# Volume per atom, density of states near the Fermi level and lattice parameter c of crystals of space group P-3m1 that contain silicon

Listed below are 8 crystals of space group P-3m1 that contain silicon together with their volume per atom, density of states near the Fermi level and lattice parameter c, each obtained from a PBEsol calculation in CP2K.

```
crystal,volume per atom (Å³),DOS within 0.2 eV of the Fermi level (states/eV per atom),c (Å)
Co2NiSi6,12.69,0.222,9.22
Co2PtSi6,13.66,0.244,9.80
Co2PdSi6,13.62,0.244,9.89
BaCaSi4,22.58,0.282,9.85
BaSrSi4,23.65,0.305,10.11
Co2IrSi6,13.47,0.341,9.54
Co2RuSi6,13.34,0.363,9.67
FeCo2Si6,12.67,0.511,9.26
```

On balance, a larger lattice parameter c goes with a larger volume per atom in this set. An exception is Co2PdSi6 compared with Co2PtSi6: although the lattice parameter c of Co2PdSi6 is larger (9.89 Å against 9.80 Å), its volume per atom is smaller (13.62 Å³ against 13.66 Å³). In the series Co2NiSi6 12.69 Å³, Co2PdSi6 13.62 Å³, Co2PtSi6 13.66 Å³, where one element is swapped for the next one down its group, every step brings a rise in the volume per atom.